We calculate the maximum zone-centre phonon frequencies without LO shift of 20 crystals of two elements with MACE-MPA-0, using MACE 0.3.16, and collect the results in the table below. You do not need a calculation for the mean atomic mass, since the formula already gives it.

| crystal | max. phonon at Γ, no LO shift (cm⁻¹) | mean atomic mass (u) |
|---|---|---|
| Si2C3 (R3m) | 947.40 | 18.4 |
| WB4 (Immm) | 819.08 | 45.4 |
| Sc2O3 (P-3m1) | 532.12 | 27.6 |
| BeCo (CsCl type) | 446.71 | 34.0 |
| Al4Pt (Ccce) | 330.31 | 60.6 |
| MoP2 (Pa-3) | 314.77 | 52.6 |
| ScCo5 (P6/mmm) | 301.56 | 56.6 |
| V7Rh (Im-3m) | 279.16 | 57.4 |
| Mg2Pt (antifluorite) | 249.95 | 81.2 |
| GaFe3 (Fm-3m) | 234.89 | 59.3 |
| CdO (rock salt) | 229.19 | 64.2 |
| W6Mo (R-3) | 222.09 | 171.3 |
| Co4Rh (Immm) | 217.42 | 67.7 |
| TcW3 (Pm-3n) | 209.41 | 162.1 |
| AgAs2 (I4/mcm) | 201.70 | 85.9 |
| AgRu3 (P4/mmm) | 157.08 | 102.8 |
| InAg3 (Cu3Au type) | 132.48 | 109.6 |
| YZn (CsCl type) | 131.28 | 77.1 |
| CdTe (wurtzite) | 131.25 | 120.0 |
| ReW (CsCl type) | 97.25 | 185.0 |

The maximum zone-centre phonon frequency without LO shift ranges from 97.25 cm⁻¹ for ReW up to 947.40 cm⁻¹ for Si2C3. The mean atomic mass and the maximum zone-centre phonon frequency without LO shift mostly move in opposite directions: where the mean atomic mass is higher, the maximum zone-centre phonon frequency without LO shift is usually lower. Compare W6Mo and YZn: the mean atomic mass is 171.3 u for W6Mo and 77.1 u for YZn, while the maximum zone-centre phonon frequency without LO shift is 222.09 cm⁻¹ and 131.28 cm⁻¹. So W6Mo has the higher mean atomic mass but a higher maximum zone-centre phonon frequency without LO shift.